Each row of the table below is one of 13 crystals that contain tin. The columns give the elastic constant C44 and density, which we calculated with PET-OMat-S in UPET 0.3.1.

| crystal | structure | C44 (GPa) | density (g/cm³) |
|---|---|---|---|
| Al4Sn | R-3m | 2 | 3.922 |
| CoSnSb2 | R3m | 2 | 6.079 |
| LiInAuSn | F-43m | 4 | 8.614 |
| Ni2Cu3Pd4Sn3 | P3m1 | 10 | 9.961 |
| SiSn | R-3m | 22 | 4.416 |
| AgPdSn | I4/mmm | 27 | 9.562 |
| MgCuSn | half-Heusler | 31 | 5.664 |
| CuAuSn2 | P-31m | 35 | 9.502 |
| Si5Ge5Sn2 | P3m1 | 38 | 4.233 |
| LiAgAuSn | F-43m | 40 | 9.666 |
| Sc2Ni2SnTe | R3m | 62 | 6.532 |
| Ni2CuSn | F-43m | 83 | 9.293 |
| Si2SnC3 | P3m1 | 114 | 4.711 |

We looked for a trend between the density and the elastic constant C44 and did not find one in this table. The density was highest for Ni2Cu3Pd4Sn3 at 9.961 g/cm³ and lowest for Al4Sn at 3.922 g/cm³. We split the table into two groups. The 3 crystals that contain silicon had a mean density of 4.453 g/cm³, and the rest had a mean of 7.880 g/cm³.